The table lists the density, volume per atom and band gap of 13 crystals of space group P-4m2, calculated with r2SCAN+D4 in the unnamed plane-wave code.

```
crystal    density (g/cm³)  volume per atom (Å³)  band gap (eV)
AlGa2AsN4              5.1                 12.00            0.0
InAlN2                 5.6                 12.68            1.6
GaInN2                 6.7                 13.24            0.7
In2O3                  6.6                 13.96            0.0
Bi2SCl2O               6.8                 21.74            1.6
CdZnS2                 4.6                 22.06            2.0
Bi2SBr2O               7.3                 23.61            1.5
ZnCdSe2                5.8                 24.08            1.4
GaInAs2                5.5                 25.23            0.4
Ga2SbAs                5.5                 25.40            0.3
Bi2SI2O                7.2                 27.63            1.6
In2SbAs                5.6                 31.47            0.0
CdHg3Te4               7.3                 35.02            0.0
```

The band gap does not change in one direction along the series Bi2SCl2O 1.6 eV, Bi2SBr2O 1.5 eV, Bi2SI2O 1.6 eV, in which a single element moves down its group. We find no clear link between the band gap and the volume per atom in this set. Averaged over the 4 crystals that contain sulfur, the band gap is 1.7 eV, against 0.5 eV for the rest.